## Table of surface energy and mean nearest-neighbour distance: films that contain ruthenium

For 19 films that contain ruthenium, VASP calculations at the PBEsol level give the surface energy and mean nearest-neighbour distance shown below.

```
crystal	crystal structure	film	surface energy (J/m²)	mean nearest-neighbour distance (Å)
NiRuSi4(11-20)	R-3m	7.7 Å	1.509	2.35
NiRu(110)	P4/mmm	10.9 Å	2.965	2.50
RuP2(100)	Pnnm	7.7 Å	2.747	2.24
RuRe3(100)	Imm2	5.5 Å	3.706	2.53
RuTe2(010)	Pnnm	16.0 Å	1.173	2.58
NiRuGe2(010)	Pmn2_1	11.2 Å	2.533	2.39
RuAs2(010)	Pnnm	6.2 Å	1.514	2.38
RuS2(110)	Pa-3	3.9 Å	1.945	2.17
RuSn2(101)	I4/mcm	6.4 Å	1.122	2.67
AlRu(110)	CsCl type	4.2 Å	2.683	2.56
Ru2SiGe(001)	P2_1	9.5 Å	2.461	2.39
Al3CuRu(110)	I4mm	6.6 Å	1.442	2.54
RuWO4(100)	Cmmm	13.5 Å	1.456	1.92
CoNiRu2(110)	Pmmm	4.2 Å	2.386	2.44
NbAlCoRu(110)	P4mm	8.7 Å	2.030	2.51
Ni7RuSi4(100)	C2/m	15.2 Å	2.204	2.30
TiTaRu2(110)	Heusler	6.6 Å	2.540	2.62
RuSe2(001)	Pa-3	9.0 Å	1.193	2.39
V2FeRu(110)	P4/mmm	4.1 Å	2.608	2.32
```

In this table, surface energy and mean nearest-neighbour distance show no clear relation.